## Table of change in volume per atom, density of states near the Fermi level and distance to the site's neighbours for point defects in crystals that contain tantalum

Each of the 8 point defects in crystals that contain tantalum in the table has its change in volume per atom, density of states near the Fermi level and distance to the site's neighbours from a calculation with PBE, run in Quantum ESPRESSO.

| crystal | crystal structure | defect | change in volume (%) | DOS within 0.4 eV of the Fermi level (states/eV per atom) | mean distance to neighbours (Å) |
|---|---|---|---|---|---|
| TaCr2 | cubic Laves | 25% Ti | -0.849 | 0.828 | 2.8899 |
| Ta | bcc | 6.25% Mn | -2.405 | 1.212 | 2.7797 |
| ZrTaSi2 | R-3m | Ti-doped, cell of 28 atoms | -1.153 | 0.521 | 2.5813 |
| TaB2 | P6/mmm | 12.5% Nb | 0.082 | 0.320 | 2.4470 |
| TaNb4CN4 | P-6m2 | S-doped, cell of 40 atoms | 2.166 | 0.254 | 2.3612 |
| ZrTaC2 | P4/mmm | Mo-doped, −1.6% biaxial strain in the (001) plane, cell of 32 atoms | -0.158 | 0.262 | 2.3017 |
| HfTaNbC3 | I4mm | 16.7% B | 1.473 | 0.318 | 2.2872 |
| ZrTa4C5 | R-3m | 25% W | -1.328 | 0.336 | 2.2098 |

In general, the density of states near the Fermi level is lower where the change in volume per atom is larger, though not in every case. The tendency does not hold for TaCr2 with 25% Ti and ZrTa4C5 with 25% W. The change in volume per atom of TaCr2 with 25% Ti is larger (-0.849 % against -1.328 %), but its density of states near the Fermi level is higher (0.828 states/eV per atom against 0.336 states/eV per atom). Among the 4 crystals that contain carbon, the mean change in volume per atom is 0.538 %. The other crystals give a mean of -1.081 %.